We computed the mean nearest-neighbour distance, electron affinity and ionisation energy of 6 sheets that contain iodine with r2SCAN in VASP. The values are listed below.

| crystal | mean nearest-neighbour distance (Å) | electron affinity (eV) | ionisation energy (eV) |
|---|---|---|---|
| InI | 3.1819 | 2.51 | 5.12 |
| Cd2I3Cl | 2.8821 | 3.94 | 6.67 |
| ThTe2I2 | 3.0068 | 3.97 | 5.72 |
| PbIF | 2.8290 | 4.14 | 6.87 |
| CoI2 | 2.7991 | 4.97 | 5.99 |
| CdGeI6 | 2.7982 | 5.76 | 6.45 |

In most cases, a larger electron affinity goes together with a smaller mean nearest-neighbour distance. A comparison of ThTe2I2 with Cd2I3Cl runs against this tendency: ThTe2I2 has a larger electron affinity (3.97 eV against 3.94 eV), and yet its mean nearest-neighbour distance, 3.0068 Å, is larger than the 2.8821 Å of Cd2I3Cl. The largest electron affinity in the table belongs to CdGeI6, with 5.76 eV, and the smallest electron affinity to InI, with 2.51 eV.